**Calculated band gaps for crystals that contain indium**

HSE06 calculations in VASP gave the band gaps listed here for 9 crystals that contain indium. The mean atomic mass is not a calculated result but follows from the formula.

| crystal | structure | band gap (eV) | mean atomic mass (u) |
|---|---|---|---|
| ScInCu2S4 | P222_1 | 2.2 | 52 |
| Ba2GaIn3O8 | P3 | 3.2 | 58 |
| GaInCu2S4 | I-42m | 1.5 | 55 |
| VInO4 | I4_1/a | 3.2 | 38 |
| InBr | Cmcm | 1.8 | 97 |
| YScAlInN4 | P2/m | 2.6 | 41 |
| InCuSe2 | I-42d | 0.9 | 84 |
| InSb | R-3m | 0.0 | 118 |
| In2GeTe | I-42d | 0.4 | 107 |

On the whole, the mean atomic mass is lower where the band gap is larger. Ba2GaIn3O8 goes against this: its band gap is larger than that of ScInCu2S4 (3.2 eV against 2.2 eV), yet its mean atomic mass is higher (58 u against 52 u).